The table lists the maximum zone-centre phonon frequency without LO shift, band gap and volume per atom of 14 crystals that contain scandium. All values were calculated with PBEsol in VASP.

```
crystal           structure  max. phonon at Γ, no LO shift (cm⁻¹)  band gap (eV)  volume per atom (Å³)
ScB3N4                P-43m                                1003.6          2.776                   7.7
ScGaB2N4                 Cm                                 972.4          1.968                   9.0
LuScAl2O6              Imm2                                 757.5          3.800                   9.7
ScAl2BiO6             I-42m                                 763.7          2.644                  10.0
Sc2AlInN4              Cmmm                                 654.9          0.830                  10.9
ScTiO3     cubic perovskite                                 716.0          0.000                  11.0
Sc3InN4              P4/mmm                                 611.4          0.227                  11.6
Sc2InN3              I4/mmm                                 571.5          0.457                  11.7
YSc4N5                 I4/m                                 568.1          0.000                  11.8
ScGaIn4N6              C2/m                                 593.2          0.469                  11.9
ScZnGaC2              P-4m2                                 524.8          0.000                  13.6
Sc2PBr               P4/mmm                                 208.2          0.000                  18.0
ScAg              CsCl type                                 167.9          0.000                  19.4
ScGaP2                 P3m1                                 382.5          0.935                  22.7
```

- In maximum zone-centre phonon frequency without LO shift, ScB3N4 leads the table with 1003.6 cm⁻¹. ScAg comes last with 167.9 cm⁻¹.
- In most pairs of crystals, the one with the higher maximum zone-centre phonon frequency without LO shift has the smaller volume per atom.
- ScAl2BiO6 and LuScAl2O6 break the tendency. With 763.7 cm⁻¹, the maximum zone-centre phonon frequency without LO shift of ScAl2BiO6 is higher than the 757.5 cm⁻¹ of LuScAl2O6. Its volume per atom, 10.0 Å³, is larger than the 9.7 Å³ of LuScAl2O6.

With PBEsol, calculated band gaps tend to be too small.